Here are 11 point defects in crystals that contain germanium. We calculated their distance to the site's neighbours and change in volume per atom with SevenNet-l3i5, using SevenNet.

```
crystal     crystal structure                      defect  mean distance to neighbours (Å)  change in volume (%)
GeSe2                   I-42d  Sn-doped, cell of 48 atoms                             2.93                  -0.8
MgGeP2                  I-42d  Sn-doped, cell of 32 atoms                             2.74                   2.1
Ge2Sn                    P3m1  In-doped, cell of 24 atoms                             2.65                   0.0
RuGeS                  Pmn2_1  Al-doped, cell of 24 atoms                             2.50                  -0.3
CaGaGe               P6_3/mmc  Si-doped, cell of 36 atoms                             2.50                  -0.3
SiGe                       Cm   P-doped, cell of 30 atoms                             2.42                   0.1
Si6Ge5C                  P3m1   V-doped, cell of 36 atoms                             2.40                   0.0
ZnGeO3                   Pnma   S-doped, cell of 40 atoms                             2.25                   3.0
HfGeO4                   Cmmm  Bi-doped, cell of 24 atoms                             2.25                   6.2
Ge2SnC3                    Cc   B-doped, cell of 36 atoms                             2.16                   0.7
Si4GeSn2C5                 Cm                     12.5% B                             1.72                  -3.0
```

Which crystal has the largest change in volume per atom? That's Bi-doped HfGeO4, at 6.2 %. The smallest belongs to Si4GeSn2C5 with 12.5% B, at -3.0 %. Compare the distance to the site's neighbours with the change in volume per atom. There's no clear pattern in this table. Now group them. Crystals that contain silicon: 3 of them, mean change in volume per atom -1.0 %. All the others: mean change in volume per atom 1.3 %.